Computed transverse speed of sound, shear modulus, formation energy and mean nearest-neighbour distance for crystals of four elements

For 8 crystals of four elements, the table gives the transverse speed of sound, shear modulus, formation energy and mean nearest-neighbour distance obtained from PET-OMAD-S calculations in UPET 0.3.1.

| crystal | transverse speed of sound (km/s) | shear modulus (GPa) | formation energy (eV/atom) | mean nearest-neighbour distance (Å) |
|---|---|---|---|---|
| Li4Al3GaC4 (P-43m) | 6.25 | 124.4 | -0.07 | 2.115 |
| B5SbAsP3 (R3m) | 4.91 | 104.6 | -0.11 | 1.997 |
| B4SbAs2P (Pmm2) | 4.43 | 100.5 | 0.01 | 2.030 |
| Al6Sb3AsP2 (Cm) | 2.96 | 32.6 | -0.28 | 2.461 |
| Al5InSb5As (Cm) | 2.42 | 26.3 | -0.14 | 2.613 |
| Li2TaNbSe6 (R-3) | 2.36 | 34.1 | -0.76 | 2.554 |
| Y4MgZnSe8 (F-43m) | 2.00 | 19.2 | -1.60 | 2.613 |
| LiGa2CuTe4 (I-4) | 1.80 | 17.4 | -0.40 | 2.596 |

Among these crystals, B4SbAs2P has the highest formation energy, at 0.01 eV/atom, while Y4MgZnSe8 has the lowest, at -1.60 eV/atom. Taken over the whole table, a higher transverse speed of sound is mostly found together with a higher formation energy. With a formation energy of 0.01 eV/atom, B4SbAs2P exceeds Li4Al3GaC4 (-0.07 eV/atom) in this respect, yet the transverse speed of sound of B4SbAs2P, 4.43 km/s, is lower than that of Li4Al3GaC4, 6.25 km/s. Averaged over the 4 crystals that contain antimony, the formation energy comes to -0.13 eV/atom. For the others the mean is -0.71 eV/atom.